All values below come from r2SCAN calculations in the unnamed code and give the c-axis product of resistivity and mean free path and density of 7 crystals of the CdI2 type.

```
crystal  c-axis product of resistivity and mean free path (×10⁻¹⁶ Ω m²)  density (g/cm³)
Sn2O                                                              22.12             7.13
BaSi2                                                             33.41             4.19
SrSi2                                                             56.50             3.38
Nb2B                                                              14.47             7.40
TaW2                                                               9.01            18.46
Al2Pt                                                              9.14             9.00
CaSi2                                                             59.68             2.49
```

Of all entries, TaW2 has the highest density, 18.46 g/cm³, and CaSi2 the lowest, 2.49 g/cm³. Sorting by density gives exactly the reverse of the order by c-axis product of resistivity and mean free path. Of the crystals listed, 3 contain silicon. Their mean density is 3.35 g/cm³, that of the others 10.50 g/cm³. The density climbs through the series CaSi2 2.49 g/cm³, SrSi2 3.38 g/cm³, BaSi2 4.19 g/cm³, one group step at a time.